## Crystals of space group P3m1 compared by minimum optical phonon frequency, elastic constant C12 and transverse speed of sound

This entry covers 14 crystals of space group P3m1. Their minimum optical phonon frequency, elastic constant C12 and transverse speed of sound were calculated with PET-MAD-S 1.6, using UPET. The mean atomic mass needs no calculation. The formula fixes it.

| crystal | mean atomic mass (u) | min. optical phonon at Γ (cm⁻¹) | C12 (GPa) | transverse speed of sound (km/s) |
|---|---|---|---|---|
| ZnSiN2 | 30 | 180.58 | 122.3 | 4.6 |
| ZrMoCN | 53 | 137.77 | 82.4 | 4.7 |
| Nb2Mo2CN3 | 54 | 113.75 | 157.2 | 4.6 |
| Mg6TeSe3S2 | 48 | 31.37 | 37.6 | 2.4 |
| Al3SbAs2 | 59 | 55.39 | 37.6 | 3.0 |
| NbVBC | 42 | 245.29 | 179.0 | 5.2 |
| CdHg2Te2S | 133 | 15.79 | 33.1 | 1.3 |
| Al3B3Sb5P | 63 | 39.16 | 34.5 | 3.1 |
| Al5In3P8 | 45 | 34.16 | 53.7 | 3.4 |
| TaV2CN2 | 54 | 157.78 | 125.6 | 4.9 |
| TiSi2C3 | 23 | 92.70 | 95.0 | 5.8 |
| Al8Sb3As2P3 | 51 | 31.76 | 44.1 | 3.2 |
| MgZnCd4S6 | 61 | 26.89 | 50.6 | 2.1 |
| HfNb2Mo3N6 | 61 | 85.42 | 170.0 | 4.4 |

The highest minimum optical phonon frequency here is 245.29 cm⁻¹, for NbVBC. The lowest is 15.79 cm⁻¹, for CdHg2Te2S. The minimum optical phonon frequency and the transverse speed of sound tend to rise together. Some crystals do not follow this.

ZnSiN2 and TiSi2C3 do not fit the tendency. The minimum optical phonon frequency is 180.58 cm⁻¹ for ZnSiN2 and 92.70 cm⁻¹ for TiSi2C3. The transverse speed of sound is 4.6 km/s for ZnSiN2 and 5.8 km/s for TiSi2C3, so the transverse speed of sound of ZnSiN2 is lower. The mean minimum optical phonon frequency is 149.46 cm⁻¹ for the 5 crystals that contain carbon. It is 55.61 cm⁻¹ for the remaining ones.